The table below gives volume per atom, density and formation energy for 10 crystals of space group Pmm2. All values were obtained from r2SCAN calculations carried out in the unnamed code.

| crystal | volume per atom (Å³) | density (g/cm³) | formation energy (eV/atom) |
|---|---|---|---|
| TaWCN | 10.61 | 15.3 | -0.7487 |
| HfTi2Ta3N6 | 10.45 | 11.9 | -1.4728 |
| TaVN2 | 9.72 | 11.1 | -1.2907 |
| Zn2Cd4PdPt | 17.26 | 10.6 | -0.2226 |
| CuAg5Sn2 | 18.08 | 9.6 | 0.0599 |
| In4Ni6CuPd | 15.90 | 8.5 | -0.0285 |
| HfTi2VSi4 | 15.16 | 6.0 | -0.4435 |
| AlGaAsN | 16.04 | 4.8 | -0.4688 |
| Cs2Cd2Br3Cl3 | 31.57 | 4.4 | -1.6856 |
| Ba10Al10InSn | 32.87 | 4.3 | -0.3992 |

Among these crystals, Ba10Al10InSn has the largest volume per atom, 32.87 Å³, and TaVN2 the smallest, 9.72 Å³. The volume per atom and the density broadly move in opposite directions: a larger volume per atom usually goes with a lower density. An example that departs from the trend is Zn2Cd4PdPt. Its volume per atom of 17.26 Å³ lies above the 15.16 Å³ of HfTi2VSi4, yet its density is higher: 10.6 g/cm³ against 6.0 g/cm³. Although Zn2Cd4PdPt has the larger volume per atom, it is the denser of the two because its atoms are heavier on average, 110.24 u against 54.69 u for HfTi2VSi4. Density is the mean atomic mass divided by the volume per atom, so this difference in mass accounts for the result.

Whether each of these crystals can actually be made is not shown by such calculations. Some of them are known only on paper.